Data set of films with (11-20) faces: electron affinity and minimum direct gap

Each row of the table is one of 9 films with (11-20) faces, and the columns give its electron affinity and minimum direct gap. The numbers were calculated in VASP 6.6.1 with PBE. The atomic positions and cell shapes were taken from a prior relaxation with LDA.

| crystal | crystal structure | film | electron affinity (eV) | minimum direct gap (eV) |
|---|---|---|---|---|
| NaCNO(11-20) | R3m | 6.9 Å | 1.56 | 4.69 |
| LiAsO3(11-20) | R-3 | 9.6 Å | 4.48 | 2.95 |
| SiGe2Sn(11-20) | P3m1 | 6.1 Å, H-capped | 3.13 | 2.14 |
| NaAlSeS(11-20) | R3m | 9.0 Å | 2.84 | 1.95 |
| AlGaSbAs(11-20) | P3m1 | 4.1 Å | 3.73 | 1.60 |
| CdHgSeS(11-20) | P3m1 | 6.3 Å | 4.12 | 1.57 |
| AlBAs2(11-20) | R3m | 12.8 Å | 4.53 | 0.76 |
| YScAlN3(11-20) | P3m1 | 4.7 Å | 2.74 | 0.66 |
| MgSnTeS(11-20) | R3m | 18.3 Å | 3.66 | 0.54 |

The largest electron affinity here is that of AlBAs2(11-20), 4.53 eV, and the smallest is that of NaCNO(11-20), 1.56 eV. Sorting by minimum direct gap does not put the crystals in any recognisable order of electron affinity. The 3 crystals that contain arsenic have a mean electron affinity of 4.25 eV. The others have a mean of 3.01 eV.